The table below lists the maximum shift of a host atom, outward shift of the neighbours and defect formation energy of 7 point defects in crystals that contain sulfur, all calculated with MACE-MPA-0 in MACE 0.3.16.

```
crystal,crystal structure,defect,max. shift of a host atom (Å),mean outward shift of neighbours (Å),defect formation energy (eV)
SnBiSbS4,–,"Bi-on-Sb antisite, sheet, cell of 28 atoms",0.136,0.045,-0.4
MgSO4,Cmcm,"Mg-on-S antisite, cell of 36 atoms",0.533,0.289,7.3
CoSbS,P2_13,"Sb-on-Co antisite, cell of 24 atoms",0.353,0.304,2.6
TlBiS2,R-3m,"Bi-on-Tl antisite, cell of 28 atoms",0.309,-0.278,1.0
MgHgS2,P3m1,"Hg-on-Mg antisite, cell of 36 atoms",0.167,0.112,2.6
OsS2,Pa-3,"S-on-Os antisite, cell of 24 atoms",0.134,0.131,2.9
NdS,rock salt,"Nd vacancy, cell of 31 atoms",0.011,-0.011,-2.3
```

The outward shift of the neighbours runs from -0.278 Å for the Bi-on-Tl antisite in TlBiS2 up to 0.304 Å for the Sb-on-Co antisite in CoSbS. As a rule, though with exceptions, the outward shift of the neighbours is larger where the defect formation energy is higher. The S-on-Os antisite in OsS2 and the Sb-on-Co antisite in CoSbS go against this. The S-on-Os antisite in OsS2 has the higher defect formation energy of the two (2.9 eV against 2.6 eV), yet its outward shift of the neighbours is smaller: 0.131 Å against 0.304 Å.

These are neutral defects, and the energies assume atoms are taken from or returned to the pure elements.